Below are 8 crystals of space group R3m that contain sulfur. For each, elastic constant C13, volume per atom and shear modulus were calculated with MACE-MPA-0, using MACE 0.3.16.

```
crystal,C13 (GPa),volume per atom (Å³),shear modulus (GPa)
CdHg4TeS4,30,28.837,13.7
Zn5Te4S,26,27.970,20.5
MgCd4S5,35,25.650,14.8
In2CS,3,21.286,15.4
Zn3Be2Se4S,35,20.618,30.8
BeHgS2,45,20.195,24.3
Ga2CS,26,15.928,41.4
Al2CS,31,15.620,56.0
```

In this table, the elastic constant C13 does not follow the volume per atom in any clear way. BeHgS2 has the highest elastic constant C13 in the table, 45 GPa. The lowest elastic constant C13 belongs to In2CS, with 3 GPa. 3 crystals contain carbon. Their mean elastic constant C13 is 20 GPa. For the others it is 34 GPa.